Below are calculated volume per atom, density of states near the Fermi level and density for 9 crystals that contain silicon. The method throughout is SCAN, and the code is VASP. The mean atomic mass is not a calculated result. It follows directly from the formula.

```
crystal             mean atomic mass (u)  volume per atom (Å³)  DOS within 0.2 eV of the Fermi level (states/eV per atom)  density (g/cm³)
SiSnAs2 (I-42d)                       74                24.229                                                       0.11             5.08
HfSi2 (Cmcm)                          78                15.952                                                       0.21             8.14
ZrHfSi2 (P4/mmm)                      81                19.115                                                       0.22             7.08
TaWSi2Ge2 (P4mm)                      94                14.554                                                       0.22            10.77
SiPb (I-4m2)                         118                23.808                                                       0.44             8.21
Ni3Si (Cu3Au type)                    51                10.259                                                       0.53             8.26
Hf3Si2 (P4/mbm)                      118                17.602                                                       0.66            11.16
CeCu2Si2 (I4/mmm)                     65                15.803                                                       0.95             6.80
La3Si2 (P4/mbm)                       95                27.992                                                       1.00             5.61
```

The highest density of states near the Fermi level belongs to La3Si2, with 1.00 states/eV per atom, and the lowest density of states near the Fermi level to SiSnAs2, with 0.11 states/eV per atom. Knowing the mean atomic mass of a crystal here does not tell you much about its density of states near the Fermi level.